Calculated maximum atomic spin moments of crystals that contain sulfur

We look at the maximum atomic spin moments of 11 crystals that contain sulfur. The numbers are calculated, not measured. The method is PBE, and the program is CP2K. Mean atomic mass needs no calculation of the crystal. The formula fixes it.

| crystal | structure | max. spin moment of an atom (μB) | mean atomic mass (u) |
|---|---|---|---|
| Mn2TeS | C2/m | 4.4 | 67 |
| Ba2CuS3 | P-6 | 0.3 | 72 |
| MoSO | half-Heusler | 2.1 | 48 |
| NaLiMn2S4 | Pm | 4.2 | 34 |
| Co3Bi2S2 | C2/m | 0.6 | 94 |
| Cr2SO9 | Cmmm | 0.0 | 23 |
| MnCdS2 | P-3m1 | 4.7 | 58 |
| CaNiSO | Pmmm | 0.7 | 37 |
| MnCu2SnS4 | I-42m | 4.6 | 54 |
| NaCrTeS4 | P2/m | 3.2 | 47 |
| FeAgSO | R3m | 2.6 | 53 |

MnCdS2 has the largest maximum atomic spin moment here, 4.7 μB. Cr2SO9 has the smallest, 0.0 μB. Compare the mean atomic mass with the maximum atomic spin moment. No clear pattern connects the two in this table.

MnCu2SnS4 and FeAgSO have nearly the same mean atomic mass: 54 u and 53 u. Their maximum atomic spin moment differs clearly: 4.6 μB against 2.6 μB. The mean maximum atomic spin moment is 4.5 μB for the 4 crystals that contain manganese. It is 1.4 μB for the others.

Not every crystal in this list is known to be makeable. Calculations of this kind do not settle that. A few exist only on paper.